SevenNet 0.13.0 calculations with SevenNet-0 supplied the formation energy and Poisson's ratio of the 14 crystals of space group Fm-3m tabulated below. Being fixed by the formula, the mean atomic mass is listed for reference and was not calculated.

| crystal | formation energy (eV/atom) | Poisson's ratio | mean atomic mass (u) |
|---|---|---|---|
| Rb2SiF6 | -3.1278 | 0.31 | 34.8 |
| BaSrNb2O6 | -2.7961 | 0.31 | 50.7 |
| Ca6SnO8 | -2.7647 | 0.25 | 32.5 |
| Ba2ZrRuO6 | -2.5342 | 0.31 | 56.3 |
| Ba2NbSnO6 | -2.5028 | 0.14 | 58.2 |
| BaCaSn2O6 | -2.1598 | 0.26 | 51.1 |
| Ba2RuSnO6 | -1.9563 | 0.30 | 59.0 |
| BaSrRu2O6 | -1.7577 | 0.33 | 52.3 |
| Ca6SnPbO2 | -1.6178 | 0.26 | 59.8 |
| ZrTaCl6 | -1.1747 | 0.26 | 60.6 |
| RbLi2BiI6 | -0.7595 | 0.38 | 107.0 |
| CoPt7 | -0.0247 | 0.40 | 178.1 |
| Fe3Mo | -0.0137 | 0.37 | 65.9 |
| MnW3 | 0.0061 | 0.43 | 151.6 |

MnW3 shows the highest formation energy in the table (0.0061 eV/atom), while Rb2SiF6 shows the lowest (-3.1278 eV/atom). A higher formation energy goes, on the whole, with a higher mean atomic mass.

Against the trend, BaCaSn2O6 combines a higher formation energy than Ba2ZrRuO6 (-2.1598 eV/atom versus -2.5342 eV/atom) with a lower mean atomic mass (51.1 u versus 56.3 u). A further exception is BaSrRu2O6: its formation energy of -1.7577 eV/atom is higher than the -2.5028 eV/atom of Ba2NbSnO6, yet its mean atomic mass of 52.3 u is lower than that of Ba2NbSnO6 (58.2 u).